### Computed density, formation energy and volume per atom for crystals that contain oxygen

We ran SevenNet-0 calculations in SevenNet for 16 crystals that contain oxygen. The table shows the resulting density, formation energy and volume per atom. Unlike the other columns, the mean atomic mass follows directly from the formula.

```
crystal	density (g/cm³)	mean atomic mass (u)	formation energy (eV/atom)	volume per atom (Å³)
AgAuO (half-Heusler)	11.1	106.9	0.326	15.963
ZrHfSnPbO6 (F-43m)	7.9	69.2	-2.437	14.566
HfSiGePbO8 (P-1)	7.7	51.2	-2.044	11.109
BaSr3Zr2O8 (Amm2)	5.2	50.8	-3.084	16.364
BiPO4 (Cmcm)	6.1	50.7	-2.000	13.847
SnO2 (P3_121)	4.7	50.2	-1.368	17.670
LaLuAl2O6 (I-42m)	7.3	46.4	-3.314	10.576
Y3ScO6 (R3)	4.8	40.8	-3.544	14.164
BaAl2SnO6 (Imm2)	5.9	40.6	-2.398	11.482
Sr3ZrTi2O9 (P4/mmm)	5.0	39.6	-3.174	13.182
BaCaTi2O6 (Pmm2)	4.8	36.9	-3.124	12.765
SrTiO3 (P6_3/mmc)	4.8	36.7	-3.146	12.678
NaNbO3 (R3m)	4.2	32.8	-2.434	13.075
Si2SnO6 (C222)	3.0	30.1	-2.323	16.551
AlAsN2O (Cc)	3.4	29.2	-0.881	14.179
LiTi2AlO6 (Pmm2)	2.8	22.6	-2.761	13.441
```

- Of all crystals here, AgAuO has the highest density (11.1 g/cm³) and LiTi2AlO6 the lowest density (2.8 g/cm³).
- In most cases, the crystal with the higher density also has the higher mean atomic mass.
- Sr3ZrTi2O9 is an exception. Its density is higher than that of SnO2 (5.0 g/cm³ against 4.7 g/cm³), but its mean atomic mass is lower (39.6 u against 50.2 u).
- Why is SnO2 less dense than Sr3ZrTi2O9 when its atoms are heavier? Its atoms take up more room: 17.670 Å³ per atom against 13.182 Å³. Density is mean atomic mass over volume per atom.

Not all of these crystals may be possible to make. Some are known only from calculations.